## Crystals that contain hafnium, with calculated minimum optical phonon frequency and formation energy

Listed below are 16 crystals that contain hafnium together with their minimum optical phonon frequency and formation energy. The values come from PET-MAD-S 1.6 calculations performed in UPET.

```
crystal,structure,min. optical phonon at Γ (cm⁻¹),formation energy (eV/atom)
HfTiN2,C2,117.4,-1.941
ZrHfTi2N4,I-4m2,154.8,-1.932
HfTiN2,P-6m2,198.0,-1.889
Hf5GeN8,R-3m,73.5,-1.527
HfNbN2,Pmm2,166.0,-1.520
HfTaN2,P4/nmm,64.7,-1.473
HfGaN2F,P-6m2,121.8,-1.387
Zr3HfSi4,Pm,120.6,-0.959
ZrHfSiGe,Pm,98.9,-0.839
ScHfH4,R-3m,171.9,-0.625
HfSn2Pb3S9,Cmmm,-134.6,-0.584
HfTi7Si8,Pmmm,12.6,-0.518
ZrHf2TiSi4,Pmm2,38.0,-0.501
HfRuWC,P-6m2,38.5,-0.303
ZrHf,Cm,69.6,-0.010
HfSiGe2,R3m,32.7,0.329
```

Taken as a whole, the entries with a higher minimum optical phonon frequency show a lower formation energy in most cases. One departure concerns ScHfH4 and Hf5GeN8. The minimum optical phonon frequency is 171.9 cm⁻¹ for ScHfH4 and 73.5 cm⁻¹ for Hf5GeN8, while the formation energy is -0.625 eV/atom and -1.527 eV/atom respectively, so the formation energy of ScHfH4 is higher despite the higher minimum optical phonon frequency. A further exception is HfNbN2 compared with HfTiN2 (C2): the minimum optical phonon frequency of HfNbN2 is higher (166.0 cm⁻¹ against 117.4 cm⁻¹), yet its formation energy is higher (-1.520 eV/atom against -1.941 eV/atom). Averaged over the 7 crystals that contain nitrogen, the formation energy is -1.667 eV/atom. The remaining crystals average -0.446 eV/atom. The formation energies range from -1.941 eV/atom for HfTiN2 (C2) to 0.329 eV/atom for HfSiGe2. Negative entries in the phonon frequency table should be read as imaginary frequencies, and they indicate that the structure is not stable in this form.